## Distance to the site's neighbours and change in volume per atom of point defects in crystals that contain niobium

Using UPET with PET-OMAD-S, the distance to the site's neighbours and change in volume per atom were calculated for 11 point defects in crystals that contain niobium, and the results are collected in the table below.

<table>
<tr><th>crystal</th><th>crystal structure</th><th>defect</th><th>mean distance to neighbours (Å)</th><th>change in volume (%)</th></tr>
<tr><td>TaNbO5</td><td>P2/m</td><td>W-doped, cell of 28 atoms</td><td>1.9316</td><td>-0.70</td></tr>
<tr><td>Ba2Nb5O9</td><td>P4/mmm</td><td>W-doped, cell of 32 atoms</td><td>2.0612</td><td>-0.66</td></tr>
<tr><td>TaNbVN3</td><td>P3m1</td><td>O-doped, cell of 24 atoms</td><td>2.1801</td><td>0.23</td></tr>
<tr><td>HfTaNb2C4</td><td>P4/mmm</td><td>Ti-doped, cell of 32 atoms</td><td>2.2281</td><td>-0.46</td></tr>
<tr><td>Ta3Nb2C5</td><td>R-3m</td><td>20% B</td><td>2.2733</td><td>1.67</td></tr>
<tr><td>HfNbC2</td><td>R-3m</td><td>Zr-doped, cell of 28 atoms</td><td>2.2870</td><td>1.07</td></tr>
<tr><td>NbC</td><td>rock salt</td><td>6.25% Cl</td><td>2.5026</td><td>3.50</td></tr>
<tr><td>NbAl6W</td><td>P4/mmm</td><td>2.08% Zn</td><td>2.7903</td><td>0.03</td></tr>
<tr><td>TaNbSi2</td><td>Pmm2</td><td>25% Ga</td><td>2.8582</td><td>0.99</td></tr>
<tr><td>Nb3Pb</td><td>Pm-3n</td><td>Ga-doped, cell of 32 atoms</td><td>2.8717</td><td>-1.17</td></tr>
<tr><td>Nb3Sb</td><td>P4_2/mmc</td><td>16.7% Ti, −1.6% biaxial strain in the (001) plane</td><td>3.0077</td><td>-0.83</td></tr>
</table>

The change in volume per atom ranges from -1.17 % for Ga-doped Nb3Pb up to 3.50 % for NbC with 6.25% Cl. In this table, there is no clear relation between the change in volume per atom and the distance to the site's neighbours. A mean change in volume per atom of 1.45 % is found for the 4 crystals that contain carbon, while the other crystals have a mean of -0.30 %.